Antimony-doped crystals and their calculated gap between filled and empty levels and maximum atomic spin moment

Calculated values of the gap between filled and empty levels and maximum atomic spin moment are reported here for 14 antimony-doped crystals. All calculations used HSE06 as implemented in VASP. The geometries were not optimised in these runs but taken from relaxations performed with PBE.

\begin{tabular}{lrrrr}
\hline
crystal & crystal structure & defect & gap between filled and empty levels (eV) & max. spin moment of an atom (μB) \\
\hline
ZnGa2Se4 & I-4 & Sb-doped, +3\% biaxial strain in the (001) plane, cell of 35 atoms & 0.02 & 0.05 \\
Zn2Cd2SiGeS8 & C2/m & Sb-doped, cell of 56 atoms & 0.24 & 0.09 \\
GeSe & – & Sb-doped, sheet, cell of 36 atoms & 0.00 & 0.09 \\
K2Sn2O3 & R-3m & Sb-doped, cell of 28 atoms & 0.00 & 0.12 \\
WSeS & – & Sb-doped, sheet, cell of 36 atoms & 0.32 & 0.13 \\
TiSn2S6 & – & Sb-doped, sheet, cell of 27 atoms & 0.36 & 0.17 \\
SiGeO4 & I-4 & Sb-doped, cell of 30 atoms & 1.33 & 0.19 \\
Cd3Te2Se & Imm2 & Sb-doped, cell of 30 atoms & 0.15 & 0.20 \\
Bi2Te3 & – & Sb-doped, sheet, cell of 35 atoms & 0.27 & 0.21 \\
ZnSe & wurtzite & Sb-doped, +2\% biaxial strain in the (0001) plane, cell of 36 atoms & 0.33 & 0.24 \\
GaS & – & Sb-doped, sheet, cell of 36 atoms & 0.76 & 0.25 \\
Zr3HfO8 & Pmm2 & Sb-doped, cell of 24 atoms & 0.93 & 0.26 \\
HfGeO4 & I4\_1/a & Sb-doped, cell of 24 atoms & 1.06 & 0.26 \\
MgZnCd4Te6 & Cm & Sb-doped, cell of 36 atoms & 0.96 & 0.33 \\
\hline
\end{tabular}

In terms of maximum atomic spin moment, Sb-doped MgZnCd4Te6 (0.33 μB) and Sb-doped ZnGa2Se4 (0.05 μB) mark the two ends of the range. In general, the gap between filled and empty levels is larger where the maximum atomic spin moment is larger, although the trend is not strict. The tendency does not hold for Sb-doped GaS and Sb-doped SiGeO4. Although Sb-doped GaS has a larger maximum atomic spin moment (0.25 μB, against 0.19 μB for Sb-doped SiGeO4), its gap between filled and empty levels of 0.76 eV is smaller than the 1.33 eV of Sb-doped SiGeO4. The 3 crystals that contain tellurium have a mean maximum atomic spin moment of 0.25 μB, compared with 0.17 μB for the rest.